**The volume per atom and density of crystals of space group R3 that contain oxygen from calculation**

Listed in the table are the volume per atom and density of 17 crystals of space group R3 that contain oxygen, computed with CHGNet 0.3.0 using the the chgnet package code. Do not mistake the mean atomic mass for a computed property, because it comes straight from the formula of each crystal. Not every crystal in this list is necessarily one that can be made. Calculations of this kind cannot settle that question, and some of the crystals exist only on paper.

```
crystal,volume per atom (Å³),density (g/cm³),mean atomic mass (u)
Mg2CdHg3O6,16.0,7.4,71.6
Mn2InBiO6,12.6,7.0,53.0
Fe2RuBiO6,12.2,7.1,51.8
GaIn3O6,12.4,6.8,51.0
LaY3O6,15.6,5.3,50.2
MnFe2BiO6,12.0,6.5,47.2
NaTiAgWO6,11.9,6.4,45.9
V2AgSbO6,13.4,5.3,42.8
Mg2TaMoO6,11.6,6.0,42.2
Ti2AgSbO6,13.5,5.2,42.1
Y3AlO6,12.9,5.0,39.0
Na2TiWO6,11.7,5.3,37.4
Ti2CdNiO6,11.2,5.4,36.3
ZrTiCoNiO6,11.1,5.3,35.3
Ti2CoNiO6,10.5,4.9,30.9
Ti3VO6,10.7,4.5,29.1
MgTi2NiO6,10.4,4.4,27.5
```

Crystals with a higher mean atomic mass tend to have a larger volume per atom as well, although the trend is not strict. Not every pair follows this pattern. Compare Fe2RuBiO6 and Ti2AgSbO6: Fe2RuBiO6 has the higher mean atomic mass, 51.8 u to 42.1 u, and still its volume per atom, 12.2 Å³, is smaller than the 13.5 Å³ of Ti2AgSbO6. GaIn3O6 and LaY3O6 have nearly the same mean atomic mass, 51.0 u and 50.2 u, but clearly different values of volume per atom: 12.4 Å³ and 15.6 Å³.